We calculated the maximum atomic spin moment and band gap of 9 crystals that contain sodium with PBE. The runs were done in SIESTA 5.4.2. The table below collects the results. We used structures relaxed previously with PBEsol. The mean atomic mass is not a computed result. It follows directly from the chemical formula.

| crystal | structure | max. spin moment of an atom (μB) | mean atomic mass (u) | band gap (eV) |
|---|---|---|---|---|
| NaLiCr2F8 | Immm | 2.767 | 23.83 | 1.47 |
| NaMnO2 | C2/m | 3.488 | 27.48 | 1.43 |
| KNaCr2F8 | Immm | 2.763 | 26.51 | 1.32 |
| NaFeS2O8 | C2/m | 4.014 | 22.58 | 0.77 |
| NaV2O5 | Pmmn | 0.538 | 25.61 | 0.28 |
| NaVO2 | C2/m | 1.494 | 26.48 | 0.00 |
| Na5NiSO2 | P4/mmm | 0.757 | 26.41 | 0.00 |
| Na2NiGeO4 | P-3m1 | 0.669 | 30.16 | 0.00 |
| KNaMn2Fe2As4 | Cmm2 | 1.892 | 58.33 | 0.00 |

Crystals with a larger maximum atomic spin moment tend to have a larger band gap. The trend is not strict. NaVO2 and NaV2O5 form an exception. NaVO2 leads in maximum atomic spin moment, with 1.494 μB against 0.538 μB. Its band gap is smaller nonetheless, with 0.00 eV against 0.28 eV.